Here we collect 13 crystals that contain hydrogen together with their formation energy, band gap and mean nearest-neighbour distance. Every value was calculated with PBE+D3(BJ), using VASP.

| crystal | formation energy (eV/atom) | band gap (eV) | mean nearest-neighbour distance (Å) |
|---|---|---|---|
| InH4NF4 (I4/mcm) | −1.5536 | 4.056 | 1.5532 |
| Au5HBr4 (I4/mmm) | 0.0271 | 0.000 | 2.2452 |
| CaCdH2F2 (Cmmm) | −1.6060 | 3.088 | 1.9706 |
| BaCaH4 (P-6m2) | −0.4778 | 0.556 | 2.4647 |
| AgAsH4O4 (P2/m) | −0.7199 | 0.979 | 1.2424 |
| CdH2O2 (P-3m1) | −1.0738 | 1.658 | 1.2467 |
| Li2H2SO (Pm) | −1.1494 | 3.541 | 1.4154 |
| LiH2N (I-4) | −0.5789 | 3.569 | 1.2839 |
| H2O (C222_1) | −1.0482 | 5.285 | 1.0763 |
| CdPtH6 (R-3m) | 0.0794 | 2.855 | 1.7262 |
| CaCdH4O4 (P2/m) | −1.5195 | 2.671 | 1.2483 |
| GaAuH4 (Cmmm) | 0.2834 | 0.000 | 1.6104 |
| ZnAg2SiH8 (P3m1) | 0.4153 | 0.000 | 1.6154 |

- The formation energy ranges from −1.6060 eV/atom for CaCdH2F2 up to 0.4153 eV/atom for ZnAg2SiH8.
- Crystals with a larger band gap mostly have a lower formation energy.
- LiH2N and CaCdH4O4 go against this. Although LiH2N has the larger band gap of the two (3.569 eV and 2.671 eV), its formation energy of −0.5789 eV/atom is higher than the −1.5195 eV/atom of CaCdH4O4.
- H2O and CaCdH2F2 also go against the tendency. Although H2O has the larger band gap (5.285 eV compared with 3.088 eV), its formation energy (−1.0482 eV/atom) is higher than that of CaCdH2F2 (−1.6060 eV/atom).
- Of the crystals in the table, 5 contain oxygen. Their mean formation energy is −1.1022 eV/atom, while that of the others is −0.4264 eV/atom.